**Calculated surface energy and mean nearest-neighbour distance for films with (11-20) faces**

For 7 films with (11-20) faces, I give the surface energy and mean nearest-neighbour distance below. These are calculated values, obtained with PBEsol as implemented in the unnamed code.

```
crystal         crystal structure    film  surface energy (J/m²)  mean nearest-neighbour distance (Å)
PdTe(11-20)             NiAs type  10.4 Å                    0.7                                 2.69
Ga4InP5(11-20)                R3m   5.9 Å                    0.9                                 2.36
ThCd2(11-20)               P6/mmm  10.0 Å                    1.1                                 3.03
TaGe2(11-20)               P6_222   4.1 Å                    1.6                                 2.64
ZnBe6Ni(11-20)               R-3m   7.3 Å                    1.9                                 2.19
VMoN2(11-20)                P-6m2   8.4 Å                    2.9                                 2.02
ZrTiC2(11-20)                R-3m   8.0 Å                    3.6                                 2.14
```

ZrTiC2(11-20) has the highest surface energy here (3.6 J/m²), while PdTe(11-20) has the lowest (0.7 J/m²). The mean nearest-neighbour distance and the surface energy tend to move in opposite directions in this table. I note an exception in ThCd2(11-20) and PdTe(11-20). The mean nearest-neighbour distance is 3.03 Å for ThCd2(11-20) and 2.69 Å for PdTe(11-20), and the surface energy is 1.1 J/m² and 0.7 J/m², so the surface energy of ThCd2(11-20) is higher.